Density of states near the Fermi level and distance to the site's neighbours across point defects in crystals that contain cobalt

The table covers 10 point defects in crystals that contain cobalt. Each row gives the density of states near the Fermi level and distance to the site's neighbours as calculated with PBEsol in the unnamed plane-wave code.

| crystal | crystal structure | defect | DOS within 0.4 eV of the Fermi level (states/eV per atom) | mean distance to neighbours (Å) |
|---|---|---|---|---|
| TiCo2 | cubic Laves | Nb-doped, cell of 24 atoms | 1.408 | 2.7616 |
| Ti2TaCo3 | Cm | 25% Nb | 1.009 | 2.7056 |
| Fe2Co3Cu3 | P4mm | 16.7% Zn | 0.841 | 2.5152 |
| Ti5In2CoN2 | I4/mmm | 5% Zr | 0.973 | 2.1918 |
| Co3NiSi4 | R3 | Cu-doped, cell of 32 atoms | 0.359 | 2.5391 |
| ZrCo2Si2 | I4/mmm | V-doped, cell of 25 atoms | 0.607 | 2.9230 |
| MnCo2Si | Heusler | Sn-doped, cell of 32 atoms | 0.398 | 2.5202 |
| Fe7Co4Ni3 | P4/mmm | 7.14% Zn | 0.984 | 2.6043 |
| CoSi | CsCl type | 12.5% In | 0.765 | 2.6145 |
| CoCuSn4 | P4/mmm | Mn-doped, cell of 24 atoms | 0.504 | 2.7066 |

Of all entries, V-doped ZrCo2Si2 has the largest distance to the site's neighbours (2.9230 Å), while the distance to the site's neighbours of Ti5In2CoN2 with 5% Zr is smallest (2.1918 Å). There is no clear trend between the distance to the site's neighbours and the density of states near the Fermi level here. A close match in distance to the site's neighbours does not mean a close density of states near the Fermi level. Fe2Co3Cu3 with 16.7% Zn and Cu-doped Co3NiSi4 have 2.5152 Å and 2.5391 Å, but 0.841 states/eV per atom and 0.359 states/eV per atom.